# Band gaps across crystals of space group P-43m

Below are 7 crystals of space group P-43m. The band gaps shown for them are PBE results from GPAW 26.7.0 with local orbitals. The geometries were fixed in advance. They had been relaxed with PBEsol. One column is different. The mean atomic mass comes from the formula, not from the calculations.

```
crystal   band gap (eV)  mean atomic mass (u)
ZnCd3Te4           0.89                 114.1
In4Sb3P            0.00                 106.9
Zn3CdTe4           1.15                 102.4
TaCu3Se4           1.57                  85.9
Cu4I3Cl            0.80                  83.8
Zn4SeS3            1.94                  54.6
SiSn3C4            1.68                  54.0
```

In the table, Zn4SeS3 has the largest band gap. That value is 1.94 eV. At the other end sits In4Sb3P, with 0.00 eV. The mean atomic mass and the band gap tend to go opposite ways. A higher mean atomic mass usually comes with a smaller band gap. There can be exceptions. Compare Zn3CdTe4 with Cu4I3Cl. The mean atomic mass is 102.4 u for Zn3CdTe4 and 83.8 u for Cu4I3Cl. The band gap is 1.15 eV for Zn3CdTe4 and 0.80 eV for Cu4I3Cl. So here the trend breaks, since the band gap of Zn3CdTe4 is larger.